# Volume per atom and density of crystals of space group Pm

For 14 crystals of space group Pm, we calculated the volume per atom and density using GFN1-xTB as implemented in tblite, and the results are collected here. The mean atomic mass comes from the formula alone and needs no calculation.

```
crystal,volume per atom (Å³),density (g/cm³),mean atomic mass (u)
W2Mo2Se3S5,18.01,7.4,79.73
Si4GeSnN8,11.72,4.2,29.70
Si2Sn,24.62,3.9,58.29
AlGaInP3,23.09,3.6,50.74
GaIn2BN4,13.15,5.8,45.78
AlGa3SbAsP2,23.72,4.3,61.85
Si5GeN8,11.56,3.3,23.22
Al5GaAs5P,21.92,3.9,50.85
Si5Ge5SnC,21.21,4.1,52.86
Si2GeC,16.63,3.5,35.20
Ga7BAs8,22.39,5.1,68.64
SiGe6Sn,24.86,4.9,72.82
Ge3Sn4Pb,30.41,6.1,112.49
Al2Ga2As3N,19.66,4.6,54.02
```

In this set, the volume per atom spans 11.56 Å³ (Si5GeN8) to 30.41 Å³ (Ge3Sn4Pb). The mean atomic mass and the volume per atom broadly rise together: where the mean atomic mass is higher, the volume per atom is mostly larger. Compare W2Mo2Se3S5 and AlGaInP3: the mean atomic mass is higher for W2Mo2Se3S5 (79.73 u against 50.74 u), while the volume per atom of W2Mo2Se3S5 is smaller (18.01 Å³ against 23.09 Å³). The 4 crystals that contain nitrogen have a mean volume per atom of 14.02 Å³, compared with 22.69 Å³ for the rest.